# A table of calculated mean nearest-neighbour distance and band gap for single layers that contain fluorine

We calculated the mean nearest-neighbour distance and band gap of 11 single layers that contain fluorine with r2SCAN, using the unnamed code, and collected the results in the table below.

```
crystal      mean nearest-neighbour distance (Å)  band gap (eV)
AlF3                                      1.8148            9.8
Al2Cl5F                                   2.1441            6.2
SrIF                                      2.8105            5.2
BaIF                                      2.9744            4.9
Ba3SrI4F4                                 2.8897            4.8
CrOF                                      1.9513            2.1
BaBiS2F                                   2.6184            1.3
BaCaBi2S4F2                               2.5229            1.2
CaBiS2F                                   2.5034            1.0
V2Br3Cl2F                                 2.2664            0.6
V2Br3F3                                   2.1898            0.0
```

The values gave no indication of a clear link between the mean nearest-neighbour distance and the band gap.